The table lists the band gaps of 14 crystals of space group Amm2, calculated with AM05 in Quantum ESPRESSO 7.5. Structural relaxation had been carried out with r2SCAN before the present calculations. The mean atomic mass follows from the formula alone and does not depend on the calculations.

| crystal | band gap (eV) | mean atomic mass (u) |
|---|---|---|
| W2Si3Ge | 0.00 | 87.4 |
| TaNbMo2P4 | 0.00 | 73.7 |
| ScTaPb2O6 | 2.84 | 73.6 |
| Ba2HfTiO6 | 2.74 | 59.7 |
| Ba2ScTaO6 | 1.51 | 59.7 |
| KHf2AsO6 | 3.34 | 56.7 |
| CsNbO3 | 3.73 | 54.8 |
| BaTiO3 | 2.14 | 46.6 |
| Nb2VCN2 | 0.00 | 46.1 |
| RbNbO3 | 2.36 | 45.3 |
| K3TaNb2O9 | 2.02 | 41.9 |
| KNbO3 | 2.05 | 36.0 |
| NaNbO3 | 2.13 | 32.8 |
| LiNbO3 | 2.54 | 29.6 |

Ordering the crystals by mean atomic mass does not produce a recognizable trend in the band gap. The mean atomic mass of TaNbMo2P4 (73.7 u) is close to that of ScTaPb2O6 (73.6 u), whereas their band gap differs clearly, 0.00 eV compared with 2.84 eV. In the series LiNbO3 2.54 eV, NaNbO3 2.13 eV, KNbO3 2.05 eV, RbNbO3 2.36 eV, CsNbO3 3.73 eV, the band gap does not change in one direction down the group.